Calculated shear modulus and minimum direct gap of crystals that contain oxygen

This table holds calculated shear modulus and minimum direct gap of 11 crystals that contain oxygen. Method: PBE, program: VASP.

```
crystal,shear modulus (GPa),minimum direct gap (eV)
SiO2 (C222_1),30,5.54
HfO2 (P4_2/nmc),48,4.76
HfGeO4 (P2/c),53,3.83
ZrO2 (P4_2/mnm),93,3.57
TiO2 (P3_221),14,3.40
LuTaO4 (P2_1),85,3.39
Si3SnO8 (P2/m),153,2.72
TiSnO4 (I-4m2),46,2.63
NaNbO3 (cubic perovskite),104,2.41
SnSiO4 (Pnc2),42,2.20
MgCo2O4 (Pmmn),43,0.63
```

The highest shear modulus belongs to Si3SnO8 (153 GPa), the lowest to TiO2 (14 GPa). In this table the minimum direct gap and the shear modulus show no clear relation. With almost equal minimum direct gap (3.40 eV and 3.39 eV), TiO2 and LuTaO4 still differ in shear modulus, at 14 GPa and 85 GPa.